Calculated lattice parameter a and formation energy of crystals of space group P-6

This table holds lattice parameter a and formation energy of 8 crystals of space group P-6, all worked out by calculation in VASP with LAK.

```
crystal   a (Å)  formation energy (eV/atom)
NbMo2N3  5.1891                       -0.63
HfWN2    5.2648                       -1.06
NbV2N3   5.0544                       -1.16
Ta2VN3   5.1506                       -1.18
Ta2NbN3  5.2514                       -1.30
Zr2NbN3  5.4092                       -1.44
YInH6O6  6.4399                       -1.74
LaYH6O6  6.4645                       -2.16
```

Crystals with a larger lattice parameter a mostly have a lower formation energy. NbMo2N3 goes against this. Its lattice parameter a is larger than that of NbV2N3 (5.1891 Å against 5.0544 Å), yet its formation energy is higher (-0.63 eV/atom against -1.16 eV/atom). HfWN2 and Ta2VN3 give one more counter-example. With the larger lattice parameter a of the two, 5.2648 Å against 5.1506 Å, HfWN2 still has the higher formation energy: -1.06 eV/atom against -1.18 eV/atom.